Crystals of four elements compared by volume per atom and formation energy

For 9 crystals of four elements, the table gives volume per atom and formation energy. Everything in it was computed with PBE in VASP. The mean atomic mass isn't a calculated result. It follows directly from the formula.

```
crystal                volume per atom (Å³)  mean atomic mass (u)  formation energy (eV/atom)
NiCuAg4Sn2 (Pm)                       17.55                 98.89                       0.041
Al2Ga2AsN3 (P3m1)                     13.79                 38.79                      -0.551
HgPbSeS (P3m1)                        33.63                129.71                      -0.266
Ta3Al2NiB (Fd-3m)                     14.44                 95.19                      -0.533
Zr3FeRu2As3 (Ima2)                    16.38                 84.05                      -0.817
Ga2In4Sb3As3 (Cm)                     30.85                 99.06                      -0.163
Nd6Mn4PdPt12 (I4/mmm)                 19.97                153.59                      -0.812
Y2Al3BN6 (P3m1)                       12.31                 29.47                      -0.950
InAgSeS (I2_12_12_1)                  26.98                 83.43                      -0.425
```

The formation energy ranges from -0.950 eV/atom for Y2Al3BN6 up to 0.041 eV/atom for NiCuAg4Sn2. Going up in volume per atom, the formation energy mostly goes up as well: a larger volume per atom tends to come with a higher formation energy. A case that breaks the pattern is HgPbSeS. Its volume per atom is larger than that of NiCuAg4Sn2 (33.63 Å³ vs. 17.55 Å³), and still its formation energy is lower, -0.266 eV/atom against 0.041 eV/atom for NiCuAg4Sn2. Zr3FeRu2As3 and Al2Ga2AsN3 are another exception: Zr3FeRu2As3 has the larger volume per atom (16.38 Å³ against 13.79 Å³), but its formation energy is lower (-0.817 eV/atom against -0.551 eV/atom).

Expect the densities here to be slightly low, since PBE usually gives volumes slightly larger than measured.